Results for crystals that contain potassium: band gap and density

The table lists the band gap and density of 8 crystals that contain potassium. All values were calculated with r2SCAN in VASP.

| crystal | structure | band gap (eV) | density (g/cm³) |
|---|---|---|---|
| KSrNbWO6 | F-43m | 0.0 | 6.53 |
| KPb2 | cubic Laves | 0.0 | 7.04 |
| KHf2FeO6 | Amm2 | 1.1 | 6.67 |
| K2TiCl6 | P2_1/c | 2.5 | 2.37 |
| K2SnO3 | Pnma | 2.9 | 3.88 |
| KCaZrTaO6 | F-43m | 3.2 | 5.55 |
| CsKMgSe2 | P-4m2 | 2.0 | 3.44 |
| K3LaI6 | Fm-3m | 3.8 | 3.14 |

The density and the band gap tend to move in opposite directions. Where the density is higher, the band gap is mostly smaller. The tendency fails for KCaZrTaO6 and K2TiCl6. Of the two, KCaZrTaO6 has the higher density, with 5.55 g/cm³ against 2.37 g/cm³. But the band gap of KCaZrTaO6 is larger: 3.2 eV against 2.5 eV.